Calculated maximum gap near the Fermi level and substitution energy for point defects in crystals that contain antimony

This table holds the calculated maximum gap near the Fermi level and substitution energy of 12 point defects in crystals that contain antimony. The calculations were done in SIESTA 5.4.2 at the PBE level.

```
crystal     crystal structure                      defect  max. gap near the Fermi level (eV)  substitution energy (eV)
KAg2SbS4                I-42m  Cd-doped, cell of 32 atoms                                0.93                      −0.3
KBa4Sb3O                 Fmmm  Sr-doped, cell of 36 atoms                                1.07                       0.1
AlGa2SbAs2                 Cm  Bi-doped, cell of 36 atoms                                0.28                       0.5
GaAlSb2                   R3m  Zn-doped, cell of 28 atoms                                0.37                       0.7
ScNiSb           half-Heusler  Co-doped, cell of 24 atoms                                0.33                       0.7
BaSb2O6                 P-31m   Y-doped, cell of 54 atoms                                2.58                       0.7
K2BiSbO6                   R3  Sn-doped, cell of 40 atoms                                1.42                       1.2
Al3SbAs2                 P3m1  Sn-doped, cell of 24 atoms                                0.53                       1.9
V3Sb3N8                    R3  Ge-doped, cell of 28 atoms                                1.00                       2.0
SrLiSbS3               P2_1/c  Ni-doped, cell of 24 atoms                                0.32                       2.8
NiSbO3                     R3  Cl-doped, cell of 40 atoms                                0.36                       3.0
LiZn3SbO6                R-3c  Pt-doped, cell of 44 atoms                                0.87                       6.0
```

For these crystals, the substitution energy and the maximum gap near the Fermi level appear to be unrelated. The 3 crystals that contain potassium have a mean substitution energy of 0.3 eV, while the others average 2.0 eV. Looking at the substitution energy column, the values range from −0.3 eV for Cd-doped KAg2SbS4 up to 6.0 eV for Pt-doped LiZn3SbO6.

The defect energies are for neutral defects, with atoms exchanged with the pure elements.